# Crystals of space group Pm that contain sulfur and their formation energy, lattice parameter b and net spin moment per atom

Listed below are 6 crystals of space group Pm that contain sulfur together with their formation energy, lattice parameter b and net spin moment per atom. These values were obtained from calculations with PBE+D3(BJ) performed in VASP 6.6.1.

```
crystal       formation energy (eV/atom)  b (Å)  net moment per atom (μB)
Re2W2Te3SeS4                      -0.338  3.296                       0.0
V4Te2Se3S3                        -0.694  3.290                       0.3
NbVS4                             -1.063  3.232                       0.2
VPtSe2S2                          -0.547  3.500                       0.2
VAlSe2S2                          -0.749  3.287                       0.0
VMoTeS3                           -0.795  3.212                       0.0
```

A tendency was apparent for the lattice parameter b to be larger in crystals whose formation energy was higher. This did not hold for Re2W2Te3SeS4 and VPtSe2S2. The formation energy of Re2W2Te3SeS4, -0.338 eV/atom, exceeded that of VPtSe2S2, -0.547 eV/atom, but the lattice parameter b of Re2W2Te3SeS4 was smaller, at 3.296 Å against 3.500 Å. Of the crystals in the table, VPtSe2S2 had the largest lattice parameter b, at 3.500 Å, and VMoTeS3 the smallest, at 3.212 Å.